Collected below are the densities of states near the Fermi level of 11 crystals of four elements, obtained from LDA calculations carried out with VASP 6.6.1. The structures used here are those obtained from a preceding relaxation with r2SCAN+D3(BJ). The mean atomic mass is not a calculated result. It follows directly from the chemical formula.

```
crystal            DOS within 0.2 eV of the Fermi level (states/eV per atom)  mean atomic mass (u)
AlB3SbN3 (Pmm2)                                                        0.111                 27.90
NbMoSeS3 (P3m1)                                                        0.456                 60.67
Ga3BSb2N2 (Pm)                                                         0.244                 61.44
Nb2PdSe2S4 (C2/m)                                                      0.181                 64.27
GaAgSeS (P-6m2)                                                        0.451                 72.16
HfTiSe2S2 (P2/m)                                                       0.138                 74.74
In3BSb2N2 (Pm)                                                         0.174                 78.35
HfTiTe2Se2 (Pm)                                                        0.339                106.58
ZrHfTe2Se2 (P2/m)                                                      0.176                113.81
TaWTe2S2 (Cm)                                                          0.667                114.02
HfSnTe2Se2 (Pm)                                                        0.241                118.39
```

At the upper end of the density of states near the Fermi level values stands TaWTe2S2 with 0.667 states/eV per atom. The lower end is held by AlB3SbN3, with 0.111 states/eV per atom. Ordering the crystals by mean atomic mass does not bring any clear order into their values of density of states near the Fermi level. Between ZrHfTe2Se2 and TaWTe2S2, the mean atomic mass hardly differs (113.81 u compared with 114.02 u), while the density of states near the Fermi level differs markedly (0.176 states/eV per atom compared with 0.667 states/eV per atom).